I have now computed mean nearest-neighbour distance and density for 7 crystals that contain phosphorus with r2SCAN, running VASP 6.6.1, and the results are collected in the following table. The mean atomic mass column is taken from the formulas and not from any of the runs.

```
crystal     structure  mean nearest-neighbour distance (Å)  density (g/cm³)  mean atomic mass (u)
SiP2C              P1                               1.9026            2.647                  25.5
InB2As2P         P3m1                               2.1059            5.061                  52.9
AlGa3In2P6         Cm                               2.4043            4.411                  54.3
MgRh6P4         P-6m2                               2.4058            8.416                  69.6
Al2In2As3P       Pmm2                               2.4749            4.514                  67.4
KIn2PC           P4mm                               2.4990            4.049                  62.3
In4BiSbP2          Pm                               2.6707            5.710                 106.5
```

As far as I can see, the mean atomic mass tends to follow the density: where the density is higher, the mean atomic mass is usually higher too. The trend fails for InB2As2P and KIn2PC. InB2As2P leads in density, 5.061 g/cm³ to 4.049 g/cm³, and yet its mean atomic mass of 52.9 u is lower than the 62.3 u of KIn2PC. KIn2PC is less dense than InB2As2P even though its atoms are heavier. The reason is that they take up more room: the volume per atom is 25.6 Å³ against 17.4 Å³. Since density is the mean atomic mass divided by the volume per atom, this accounts for the difference.